For 12 point defects in crystals that contain yttrium, change in volume per atom and distance to the site's neighbours were calculated with r2SCAN using VASP 6.6.1. The results are listed below.

| crystal | crystal structure | defect | change in volume (%) | mean distance to neighbours (Å) |
|---|---|---|---|---|
| YAl2 | cubic Laves | Lu-doped, cell of 24 atoms | -0.663 | 3.273 |
| YMgTl | P-62m | 11.1% Al | -0.703 | 3.258 |
| Y2CoRu3 | R-3m | 25% Hf | -2.553 | 3.071 |
| YAs | rock salt | P-doped, cell of 32 atoms | -0.451 | 2.878 |
| YPtBi | half-Heusler | Co-doped, cell of 24 atoms | -1.282 | 2.815 |
| Y2Sc5InN8 | C222 | Cd-doped, cell of 32 atoms | 1.090 | 2.444 |
| YN | rock salt | 12.5% Zr | -3.020 | 2.344 |
| Y3InN4 | R-3m | Zr-doped, cell of 32 atoms | -1.343 | 2.307 |
| Cs2NaYF6 | Fm-3m | Lu-doped, cell of 40 atoms | -0.424 | 2.147 |
| YCuO2 | R-3m | Ti-doped, cell of 28 atoms | -3.404 | 2.101 |
| YGa2InN4 | I-4 | Hf-doped, cell of 32 atoms | -0.218 | 2.078 |
| YVO4 | I4_1/amd | 25% Ta | 2.466 | 1.845 |

Values of distance to the site's neighbours range from 1.845 Å for YVO4 with 25% Ta to 3.273 Å for Lu-doped YAl2. In this table, change in volume per atom and distance to the site's neighbours show no clear relation.